### Aluminium vacancies: maximum shift of a host atom, outward shift of the neighbours and defect formation energy

Each of the 9 aluminium vacancies below appears with its maximum shift of a host atom, outward shift of the neighbours and defect formation energy, computed with r2SCAN in VASP 6.6.1.

```
crystal     crystal structure                                                defect  max. shift of a host atom (Å)  mean outward shift of neighbours (Å)  defect formation energy (eV)
Al3GaBiAs3                R3m  Al vacancy (next to 1 As and 3 Bi), cell of 31 atoms                          0.360                                  -0.3                         1.118
GaAlAs2                  P3m1            Al vacancy (site 2 of 3), cell of 35 atoms                          0.191                                  -0.2                         4.407
Al5Ga3As8                  Cm            Al vacancy (site 2 of 4), cell of 31 atoms                          0.120                                  -0.1                         4.349
Hf2Al3                   Fdd2           Al vacancy (11-fold site), cell of 29 atoms                          0.260                                   0.0                         1.740
Al7Cu                    C2/m            Al vacancy (site 4 of 4), cell of 31 atoms                          0.116                                   0.0                         0.762
Ta3Al5                   Pmmm            Al vacancy (site 1 of 4), cell of 31 atoms                          0.075                                   0.0                         2.084
La3Al11                  Immm           Al vacancy (12-fold site), cell of 27 atoms                          0.082                                   0.0                         0.668
YAlPd                   P-62m                          Al vacancy, cell of 26 atoms                          0.285                                   0.0                         1.880
ScAl2N3                  Immm                          Al vacancy, cell of 29 atoms                          0.199                                   0.1                         7.937
```

The maximum shift of a host atom and the defect formation energy show no clear relation in this table. For these neutral defects, the energies assume that atoms are exchanged with the pure elements.